Calculated here with MACE-MPA-0 in MACE: minimum optical phonon frequency, maximum zone-centre phonon frequency without LO shift and mean nearest-neighbour distance of 8 crystals of space group C222, one row per crystal.

| crystal | min. optical phonon at Γ (cm⁻¹) | max. phonon at Γ, no LO shift (cm⁻¹) | mean nearest-neighbour distance (Å) |
|---|---|---|---|
| NbAl6W2 | -66.6 | 325.99 | 2.67 |
| HfTa2Si6 | 109.2 | 370.88 | 2.59 |
| ZrTa2Si6 | 115.8 | 379.95 | 2.59 |
| Al8Cu2PtIr | 66.0 | 332.23 | 2.57 |
| TiTa2Si6 | 123.1 | 409.20 | 2.56 |
| ZrHf2TiS8 | -72.2 | 368.66 | 2.47 |
| ZrHfNb2O8 | 68.3 | 617.97 | 2.07 |
| Ti3NbO8 | 67.1 | 620.80 | 1.97 |

Sorting by maximum zone-centre phonon frequency without LO shift roughly reverses the order by mean nearest-neighbour distance, with a higher maximum zone-centre phonon frequency without LO shift usually meaning a smaller mean nearest-neighbour distance. Not every pair follows the tendency. The maximum zone-centre phonon frequency without LO shift of ZrTa2Si6 is higher than that of ZrHf2TiS8 (379.95 cm⁻¹ versus 368.66 cm⁻¹), while its mean nearest-neighbour distance of 2.59 Å is larger than the 2.47 Å of ZrHf2TiS8. The largest mean nearest-neighbour distance in the table belongs to NbAl6W2 (2.67 Å), the smallest mean nearest-neighbour distance to Ti3NbO8 (1.97 Å). In this table, a minus sign on a phonon frequency means that the frequency is imaginary, and with such a mode the structure cannot be stable in its present form. Some of these crystals exist only on paper, and the calculations here do not show which of them can be made.